Crystals of space group C2/m: density of states near the Fermi level and product of resistivity and mean free path

The table below gathers 6 crystals of space group C2/m and gives their density of states near the Fermi level and product of resistivity and mean free path, all calculated with PBEsol in VASP.

| crystal | DOS within 0.2 eV of the Fermi level (states/eV per atom) | resistivity × mean free path (×10⁻¹⁶ Ω m²) |
|---|---|---|
| NiRu | 1.185 | 5.62 |
| VMoSi4 | 0.353 | 17.01 |
| TaW4 | 0.375 | 9.45 |
| NiCu2Pt | 0.607 | 8.25 |
| ZnIn | 0.344 | 7.35 |
| TaNbW2 | 0.678 | 6.59 |

The product of resistivity and mean free path and the density of states near the Fermi level tend to pull in opposite directions: where the product of resistivity and mean free path is larger, the density of states near the Fermi level is usually lower. The trend does not always hold. TaW4 has a larger product of resistivity and mean free path than ZnIn (9.45 ×10⁻¹⁶ Ω m² against 7.35 ×10⁻¹⁶ Ω m²), yet its density of states near the Fermi level is higher: 0.375 states/eV per atom compared with 0.344 states/eV per atom. At one end of the range stands NiRu, whose density of states near the Fermi level of 1.185 states/eV per atom is the highest here. At the other end is ZnIn, with 0.344 states/eV per atom.